Each row of the table is one of 9 crystals that contain barium. The columns give the longitudinal speed of sound, formation energy and Poisson's ratio from SevenNet-0+D3(BJ) calculations. SevenNet 0.13.0 was used for all of them.

```
crystal             longitudinal speed of sound (km/s)  formation energy (eV/atom)  Poisson's ratio
Ba2TaAsO6 (Fm-3m)                                5.787                     -2.5496             0.33
Ba2Hf2S3O3 (Fmmm)                                5.478                     -2.6827             0.28
K2BaMgP2O8 (P-3m1)                               6.055                     -2.7096             0.27
BaSrTiSnO6 (F-43m)                               6.823                     -2.8017             0.26
BaLiGaF6 (P-31c)                                 4.355                     -3.1851             0.32
BaSrZrTiO6 (F-43m)                               7.082                     -3.2851             0.27
BaZr2O5 (C2/m)                                   5.826                     -3.3068             0.31
BaSrHf2O6 (Cmmm)                                 6.158                     -3.5039             0.25
BaSrCa2F8 (P2/m)                                 5.186                     -3.9285             0.33
```

The formation energy is highest for Ba2TaAsO6 (-2.5496 eV/atom). It is lowest for BaSrCa2F8 (-3.9285 eV/atom). In this table, knowing the formation energy of a crystal tells us little about its Poisson's ratio. Split the table into two groups. The 4 crystals that contain strontium average -3.3798 eV/atom in formation energy. The rest average -2.8868 eV/atom.